**Films with (10-10) faces: work function and density of states near the Fermi level**

The table below lists the work function and density of states near the Fermi level of 18 films with (10-10) faces, all calculated with PBE in GPAW 26.7.0. The atomic positions and cell shapes had already been relaxed with LDA before the present calculations.

| crystal | crystal structure | film | work function (eV) | DOS within 0.2 eV of the Fermi level (states/eV per atom) |
|---|---|---|---|---|
| Ti(10-10) | – | 13 Å, Ti at the surface | 3.63 | 1.252 |
| YTaC2(10-10) | R-3m | 5.6 Å | 3.82 | 0.580 |
| Cu3Pt3Sn4Pb2(10-10) | – | 11 Å, Pb at the surface | 3.87 | 0.464 |
| Ti4Nb(10-10) | – | 13 Å, Nb at the surface | 4.04 | 1.385 |
| Al5W(10-10) | P6_322 | 12.6 Å | 4.13 | 0.340 |
| Ti4Ta(10-10) | – | 13 Å, Ta at the surface | 4.14 | 1.341 |
| Ru3Mo(10-10) | – | 9 Å, Mo at the surface | 4.20 | 1.050 |
| Al2Fe4Ni3(10-10) | – | 10 Å, Al at the surface | 4.24 | 0.964 |
| Fe2Ni(10-10) | – | 10 Å, Fe at the surface | 4.25 | 1.163 |
| TaVC2(10-10) | R-3m | 5.2 Å | 4.25 | 0.490 |
| CuPtSn2(10-10) | – | 11 Å, Sn at the surface | 4.28 | 0.465 |
| W2Mo(10-10) | P-3m1 | 15.4 Å | 4.30 | 0.591 |
| Cu3Pt3Ge2Sn4(10-10) | – | 11 Å, Ge at the surface | 4.52 | 0.493 |
| Ti4Al(10-10) | – | 13 Å, Al at the surface | 4.59 | 0.973 |
| Fe4Ni3Ru2(10-10) | – | 10 Å, Ru at the surface | 4.62 | 1.427 |
| Cu3Pt3Si2Sn4(10-10) | – | 11 Å, Si at the surface | 4.70 | 0.437 |
| Ru(10-10) | – | 9 Å, Ru at the surface | 4.75 | 1.249 |
| PdRu3(10-10) | – | 9 Å, Pd at the surface | 4.97 | 1.214 |

- Between the density of states near the Fermi level and the work function there is no clear relation in this table.
- In density of states near the Fermi level, Ti(10-10) and Ru(10-10) hardly differ (1.252 states/eV per atom against 1.249 states/eV per atom). In work function, however, they are well apart, at 3.63 eV and 4.75 eV.
- Taking the 4 crystals that contain copper as one group and the rest as another, the mean density of states near the Fermi level comes to 0.465 states/eV per atom and 1.001 states/eV per atom.
- The highest density of states near the Fermi level in the table belongs to Fe4Ni3Ru2(10-10) (1.427 states/eV per atom), the lowest to Al5W(10-10) (0.340 states/eV per atom).